For 7 crystals that contain yttrium I computed the density, formation energy and mean nearest-neighbour distance with SevenNet-l3i5 in SevenNet, and the results are collected in the table below.

```json
[
  {"crystal": "Cs2YAgF6", "structure": "Fm-3m", "density (g/cm³)": 4.615, "formation energy (eV/atom)": -3.015, "mean nearest-neighbour distance (Å)": 2.452},
  {"crystal": "YCd4PO4", "structure": "P4/mmm", "density (g/cm³)": 6.211, "formation energy (eV/atom)": -1.251, "mean nearest-neighbour distance (Å)": 2.348},
  {"crystal": "GdYO3", "structure": "P3m1", "density (g/cm³)": 6.875, "formation energy (eV/atom)": -3.460, "mean nearest-neighbour distance (Å)": 2.309},
  {"crystal": "LuYO3", "structure": "P2/m", "density (g/cm³)": 7.766, "formation energy (eV/atom)": -3.544, "mean nearest-neighbour distance (Å)": 2.235},
  {"crystal": "LuY2ScO6", "structure": "P3m1", "density (g/cm³)": 6.324, "formation energy (eV/atom)": -3.480, "mean nearest-neighbour distance (Å)": 2.226},
  {"crystal": "Y3TiO6", "structure": "P-62m", "density (g/cm³)": 3.907, "formation energy (eV/atom)": -3.232, "mean nearest-neighbour distance (Å)": 2.069},
  {"crystal": "YMg4NbO8", "structure": "I-4", "density (g/cm³)": 3.286, "formation energy (eV/atom)": -2.642, "mean nearest-neighbour distance (Å)": 1.926}
]
```

Crystals with a higher density tend to have a lower formation energy, though the trend is not strict. One pair that goes against the trend is YCd4PO4 and Y3TiO6. The density is 6.211 g/cm³ for YCd4PO4 and 3.907 g/cm³ for Y3TiO6, while the formation energy is -1.251 eV/atom and -3.232 eV/atom, so the formation energy of YCd4PO4 is higher despite its higher density. Despite a very similar density, 6.211 g/cm³ and 6.324 g/cm³, the formation energy of YCd4PO4 (-1.251 eV/atom) is clearly different from that of LuY2ScO6 (-3.480 eV/atom).